Below are the density, elastic constant C12 and volume per atom of 8 crystals with the rock-salt structure. Each value was computed with HSE06 in the unnamed code.

```
crystal  density (g/cm³)  C12 (GPa)  volume per atom (Å³)
CeS                6.554         15                21.811
BaS                4.275         18                32.895
LaS                5.652         26                25.113
YS                 4.821         30                20.831
TaAs              11.976         51                17.739
ZnS                4.943         67                16.366
HgS                9.247         73                20.889
TaN               15.405        153                10.507
```

Sorted by volume per atom, the crystals fall roughly into the reverse order by elastic constant C12. A larger volume per atom usually comes with a lower elastic constant C12. The tendency does not hold for HgS and TaAs. The volume per atom of HgS, 20.889 Å³, is larger than that of TaAs, 17.739 Å³, but its elastic constant C12, 73 GPa, is higher than the 51 GPa of TaAs. No crystal in the table exceeds the elastic constant C12 of TaN, which is 153 GPa, and none falls below that of CeS, which is 15 GPa.